We calculated the minimum optical phonon frequency and elastic constant C12 of 9 crystals of two elements with r2SCAN, using the unnamed code, and collected the results in the table. You can get the mean atomic mass from the formula alone, without any calculation of the crystal.

```
crystal   structure  mean atomic mass (u)  min. optical phonon at Γ (cm⁻¹)  C12 (GPa)
Al2O3          R-3c                    20                              306        163
Al6Ru           R-3                    38                              148         99
In2O3          R-3c                    56                              128        158
Ge11Pb         P3m1                    84                               28         37
NiRu3         P-6m2                    90                              129        195
Cu3Pt    Cu3Au type                    96                              138        168
Ge3Sb4       P6_3/m                   101                              −78         20
CdTe            R3m                   120                               24         33
TaW2         I4/mmm                   183                              162        182
```

Crystals with a higher elastic constant C12 mostly have a higher minimum optical phonon frequency as well. Al2O3 and NiRu3 break the rule: NiRu3 has a higher elastic constant C12 (195 GPa against 163 GPa) and still a lower minimum optical phonon frequency (129 cm⁻¹ against 306 cm⁻¹). Among these crystals, Ge3Sb4 has the lowest elastic constant C12 (20 GPa) and NiRu3 the highest (195 GPa). When a phonon frequency in the table is negative, it is really imaginary. The structure is then not stable in the form given.